The following table gathers calculated lattice parameter a and density for 9 crystals of the CsCl type. The calculations were performed in the unnamed code at the BLYP+D3(BJ) level. The mean atomic mass depends only on the formula and is therefore not a calculated quantity.

```
crystal   a (Å)  density (g/cm³)  mean atomic mass (u)
PbTe     4.0778              8.2                167.40
HfPd     3.2879             13.3                142.46
AlIr     2.9778             13.8                109.60
LiPb     3.4533              8.6                107.07
TiPd     3.1129              8.5                 77.14
TiCo     2.9184              7.1                 53.40
TiNi     2.9454              6.9                 53.28
AlNi     2.8349              6.2                 42.84
NaCl     3.3988              2.5                 29.22
```

The density is highest for AlIr, with 13.8 g/cm³, and lowest for NaCl, with 2.5 g/cm³. In most cases, the crystal with the higher density of a given pair is also the one with the higher mean atomic mass. The tendency does not hold for AlIr and PbTe. Although the density of AlIr is higher (13.8 g/cm³ as against 8.2 g/cm³), its mean atomic mass of 109.60 u is lower than the 167.40 u of PbTe. The atoms of PbTe take up more room than those of AlIr, at 33.9 Å³ per atom against 13.2 Å³. That is why PbTe is the less dense of the two, even though its atoms are heavier on average.